Crystals of space group Cm: formation energy, effective hole mass and density

The table lists formation energy, effective hole mass and density for 11 crystals of space group Cm. All values were calculated with PBE in the unnamed code.

| crystal | formation energy (eV/atom) | hole mass (mₑ) | density (g/cm³) |
|---|---|---|---|
| Y2TaSbO8 | -2.7224 | 2.278 | 6.3 |
| HfPbO3 | -2.3676 | 0.859 | 9.8 |
| MgZn3O4 | -1.7245 | 0.700 | 4.8 |
| Sc3GaInN5 | -1.0039 | 0.466 | 5.6 |
| Sc2Al2GaInN6 | -0.9951 | 2.027 | 4.4 |
| Sc2Sn2Te5 | -0.7474 | 0.209 | 5.5 |
| Sc2GeSnTe5 | -0.7104 | 0.213 | 5.5 |
| AlGaInN3 | -0.4787 | 0.349 | 5.5 |
| GaAlAs2 | -0.4092 | 0.163 | 4.3 |
| Tl3AsSe2S | -0.3173 | 0.457 | 6.7 |
| GaB5As6 | 0.0489 | 0.263 | 5.2 |

Crystals with a larger effective hole mass mostly have a lower formation energy. The trend does not hold for Tl3AsSe2S and Sc2Sn2Te5. Although the effective hole mass of Tl3AsSe2S is larger (0.457 mₑ versus 0.209 mₑ), its formation energy is higher (-0.3173 eV/atom versus -0.7474 eV/atom). Another case runs against the tendency. The effective hole mass of Sc2Al2GaInN6 (2.027 mₑ) is larger than that of MgZn3O4 (0.700 mₑ), whereas the formation energy of Sc2Al2GaInN6 (-0.9951 eV/atom) is higher than the formation energy of MgZn3O4 (-1.7245 eV/atom). Formation energy ranges from -2.7224 eV/atom for Y2TaSbO8 up to 0.0489 eV/atom for GaB5As6.

Whether each of these crystals can be made is not settled by such calculations, and some of them exist only on paper.